Results for films that contain ruthenium: density of states near the Fermi level and work function

Using the unnamed code with r2SCAN, we computed density of states near the Fermi level and work function for 13 films that contain ruthenium. The values follow. All crystal structures had been relaxed with PBEsol before these calculations.

| crystal | crystal structure | film | DOS within 0.2 eV of the Fermi level (states/eV per atom) | work function (eV) |
|---|---|---|---|---|
| Sr2HfRuO6(100) | I4/m | 11.2 Å | 0.15 | 4.3 |
| Al6Ni5Ru5Si4(110) | – | 10 Å, Si at the surface | 0.25 | 4.9 |
| Ni2RuSi6(001) | Immm | 11.6 Å | 0.35 | 5.1 |
| Al4NiIr2Ru(10-10) | R-3m | 6.0 Å | 0.41 | 4.6 |
| Mn2PtRuP2(100) | Pmn2_1 | 5.4 Å | 0.56 | 4.6 |
| LiIn2Ru(110) | Heusler | 4.5 Å | 0.58 | 3.9 |
| CaRuO3(100) | Pnma | 5.5 Å | 0.62 | 4.7 |
| Fe3Ni5Ru2(101) | – | 10 Å, Ru at the surface | 0.63 | 5.2 |
| FeCo2Ru(001) | – | 8 Å, Ru at the surface | 0.68 | 4.9 |
| TiNbAl2Ru4(10-10) | R-3m | 3.7 Å | 0.81 | 4.2 |
| Ta2CoRu(110) | P4/mmm | 8.5 Å | 0.82 | 4.5 |
| Fe3Co5Ni5Ru2(010) | – | 9 Å, Ru at the surface | 1.06 | 4.8 |
| NiRu(110) | P4/mmm | 7.2 Å | 1.57 | 5.0 |

Values of density of states near the Fermi level run from 0.15 states/eV per atom (Sr2HfRuO6(100)) up to 1.57 states/eV per atom (NiRu(110)). Sorting by the work function gives no clear trend in the density of states near the Fermi level.